Below, 7 point defects in crystals that contain tungsten are listed together with their gap between filled and empty levels and maximum atomic spin moment. All values were computed in VASP 6.6.1 with HSE06. The crystal structures used here had previously been relaxed with PBEsol.

| crystal | crystal structure | defect | gap between filled and empty levels (eV) | max. spin moment of an atom (μB) |
|---|---|---|---|---|
| HfWO5 | Pmm2 | 5% N | 0.0 | 0.2 |
| WMoO6 | P4mm | 16.7% N | 0.0 | 0.5 |
| WPCl | – | P-on-Cl antisite, sheet, cell of 36 atoms | 0.5 | 0.2 |
| WMoS4 | – | 16.7% Ga, sheet | 0.9 | 0.5 |
| WSeS | – | W-on-S antisite, sheet, cell of 36 atoms | 1.1 | 1.5 |
| NiWO4 | P2/c | Fe-doped, cell of 24 atoms | 1.2 | 3.6 |
| Na2WO4 | spinel | W vacancy, cell of 55 atoms | 3.4 | 1.3 |

A larger maximum atomic spin moment is, for most entries, accompanied by a larger gap between filled and empty levels. This does not apply to every pair. WMoO6 with 16.7% N has a larger maximum atomic spin moment than the P-on-Cl antisite in WPCl (0.5 μB and 0.2 μB) and nevertheless a smaller gap between filled and empty levels (0.0 eV and 0.5 eV).